# Formation energy and minimum optical phonon frequency of crystals that contain iron

Below are formation energy and minimum optical phonon frequency for 9 crystals that contain iron. They come from calculations with PET-OMat-S, carried out in UPET 0.3.1.

| crystal | structure | formation energy (eV/atom) | min. optical phonon at Γ (cm⁻¹) |
|---|---|---|---|
| FeCoB2 | I-4m2 | -0.368 | 183 |
| FeNiB | Ima2 | -0.243 | 88 |
| MnFe3Pt2 | P4/mmm | -0.106 | 81 |
| Fe2NiPt | P2/m | -0.089 | 90 |
| Fe2CoNi8Pt | Amm2 | -0.069 | 86 |
| Fe4CoNi2Pt | P4mm | -0.018 | 82 |
| Fe5Co2Ni2Pd | P4/mmm | 0.013 | 77 |
| Fe3Ag4Pd3Pt2 | P2/m | 0.041 | 59 |
| Fe2CoNi | R3m | 0.049 | 57 |

The highest formation energy in the table belongs to Fe2CoNi (0.049 eV/atom), the lowest to FeCoB2 (-0.368 eV/atom). Broadly, a higher minimum optical phonon frequency comes with a lower formation energy in this table, although the pattern is not strict. Compare Fe2CoNi8Pt and MnFe3Pt2: minimum optical phonon frequency 86 cm⁻¹ and 81 cm⁻¹, formation energy -0.069 eV/atom and -0.106 eV/atom. Here the crystal with the higher minimum optical phonon frequency has the higher formation energy, against the trend.